Values of mean nearest-neighbour distance and electron affinity for 10 films that contain cadmium. They were calculated in CP2K 2026.2 with PBE+D3(BJ).

| crystal | crystal structure | film | mean nearest-neighbour distance (Å) | electron affinity (eV) |
|---|---|---|---|---|
| SrCd2Sb2(11-20) | – | 9 Å, Sb at the surface | 2.96 | 3.300 |
| SrCd2SbAs(11-20) | – | 9 Å, As at the surface | 2.85 | 3.302 |
| SrCd2SbP(11-20) | – | 9 Å, P at the surface | 2.79 | 3.158 |
| CaCdAsBr(11-20) | P-6m2 | 7.2 Å | 2.74 | 2.764 |
| ZnCdTe2(110) | I-42d | 11.1 Å | 2.67 | 3.595 |
| CdSe(10-10) | wurtzite | 11.2 Å | 2.62 | 4.455 |
| ZnCdTeSe(110) | – | 9 Å, Se at the surface | 2.55 | 4.163 |
| CdS(10-10) | wurtzite | 3.6 Å | 2.48 | 3.727 |
| ZnCdTeS(110) | – | 9 Å, S at the surface | 2.47 | 4.376 |
| CdSiAs2(11-20) | R3m | 4.1 Å | 2.38 | 4.197 |

The largest electron affinity is that of CdSe(10-10), at 4.455 eV. The smallest electron affinity is that of CaCdAsBr(11-20), at 2.764 eV. Electron affinity and mean nearest-neighbour distance tend to move in opposite directions. Where the electron affinity is larger, the mean nearest-neighbour distance is mostly smaller. An example that breaks the trend is SrCd2Sb2(11-20), whose electron affinity of 3.300 eV is larger than the 2.764 eV of CaCdAsBr(11-20), but whose mean nearest-neighbour distance of 2.96 Å is larger than the 2.74 Å of CaCdAsBr(11-20). Crystals that contain antimony number 3. On average their electron affinity is 3.253 eV. For the remaining crystals it is 3.897 eV.